Calculated band gap and mean nearest-neighbour distance for crystals that contain phosphorus

For 11 crystals that contain phosphorus, the table gives the band gap and mean nearest-neighbour distance calculated with r2SCAN in GPAW.

```
crystal,structure,band gap (eV),mean nearest-neighbour distance (Å)
KPH2SeO3,Cm,4.544,1.5229
Ge4P5N3,R3,0.000,1.9420
GaB3P4,P-43m,0.600,2.0566
AlB2SbP2,P3m1,0.610,2.1305
NiP2,C2/c,0.498,2.1965
Al4In2P5N,Cm,0.307,2.2561
CaTaPd4P4,C2/m,0.000,2.3862
WP2,C2/m,0.000,2.3881
GaIn2P3,P3m1,0.935,2.4600
BaSrCuP2,Cmc2_1,0.000,2.6461
BaLiP,P-6m2,1.037,2.8438
```

Of all entries, BaLiP has the largest mean nearest-neighbour distance, at 2.8438 Å, and KPH2SeO3 the smallest, at 1.5229 Å. In these data, band gap and mean nearest-neighbour distance do not appear to be related in any clear way.